# Selected crystals that contain palladium and their calculated density, density of states near the Fermi level, volume per atom and formation energy

Listed below are 10 crystals that contain palladium together with their density, density of states near the Fermi level, volume per atom and formation energy. These quantities were computed with PBEsol, and the calculations were run in CP2K 2026.2. Calculations of this kind do not establish whether all of these crystals can be synthesized, and some of them exist only as theoretical structures.

\begin{tabular}{lrrrrr}
\hline
crystal & structure & density (g/cm³) & DOS within 0.2 eV of the Fermi level (states/eV per atom) & volume per atom (Å³) & formation energy (eV/atom) \\
\hline
CuPd3 & I4/mmm & 11.34 & 1.277 & 14.01 & -0.057 \\
Ti2ZnPd & P4/mmm & 7.31 & 1.040 & 15.20 & -0.366 \\
Pd5GePb & R3m & 11.12 & 0.573 & 17.32 & -0.121 \\
InAuPdSn & P3m1 & 10.47 & 0.479 & 21.29 & -0.333 \\
Sr2PdSe3 & Immm & 5.38 & 0.478 & 26.65 & -1.309 \\
Ni2Pd2PtSi3 & Pm & 9.34 & 0.463 & 13.54 & -0.427 \\
NiCuPd4Sn2 & Pmmm & 10.66 & 0.402 & 15.29 & -0.258 \\
MgPdBi & half-Heusler & 8.16 & 0.377 & 23.06 & -0.429 \\
La2CoPdSi4 & Amm2 & 6.18 & 0.353 & 18.65 & -0.709 \\
AlPd & P2\_13 & 7.68 & 0.249 & 14.42 & -0.936 \\
\hline
\end{tabular}

The table shows a tendency for the formation energy to increase along with the density, such that crystals with a higher density mostly have a higher formation energy. One deviation concerns MgPdBi and Ti2ZnPd. The density is higher for MgPdBi, at 8.16 g/cm³ against 7.31 g/cm³, but the formation energy of MgPdBi, -0.429 eV/atom, is lower than that of Ti2ZnPd, -0.366 eV/atom.